Lithium-doped crystals: distance to the site's neighbours, maximum gap near the Fermi level and change in volume per atom

The table lists the distance to the site's neighbours, maximum gap near the Fermi level and change in volume per atom of 13 lithium-doped crystals, calculated with PBEsol in VASP.

```
crystal,crystal structure,defect,mean distance to neighbours (Å),max. gap near the Fermi level (eV),change in volume (%)
NaI,rock salt,"Li-doped, cell of 32 atoms",3.08,3.60,-1.3
NaLaTi2O6,I-42m,"Li-doped, cell of 40 atoms",2.71,2.08,-0.5
MgCdHgTe3,P3m1,"Li-doped, cell of 24 atoms",2.70,0.42,-1.5
NaLaO2,R-3m,"Li-doped, cell of 28 atoms",2.55,3.94,-1.0
NaAuO2,Cmcm,"Li-doped, cell of 32 atoms",2.40,0.98,-1.9
ZnS,P6_3mc,"Li-doped, cell of 36 atoms",2.36,2.09,-0.1
NaH,rock salt,"Li-doped, cell of 32 atoms",2.25,3.49,-2.5
ZnGeN2,R-3m,"Li-doped, cell of 28 atoms",2.24,1.17,-0.7
NaF,rock salt,"Li-doped, cell of 32 atoms",2.19,6.25,-2.0
Mg2ZnO3,P-3m1,"Li-doped, cell of 24 atoms",2.14,3.55,-1.4
Al2O3,R-3c,"Li-doped, cell of 40 atoms",2.05,5.89,0.9
MgZnO2,R3m,"Li-doped, cell of 32 atoms",1.99,1.84,-0.9
MgZn5O6,Cm,"Li-doped, cell of 36 atoms",1.98,1.32,-0.9
```

In this table the change in volume per atom and the distance to the site's neighbours show no clear relation.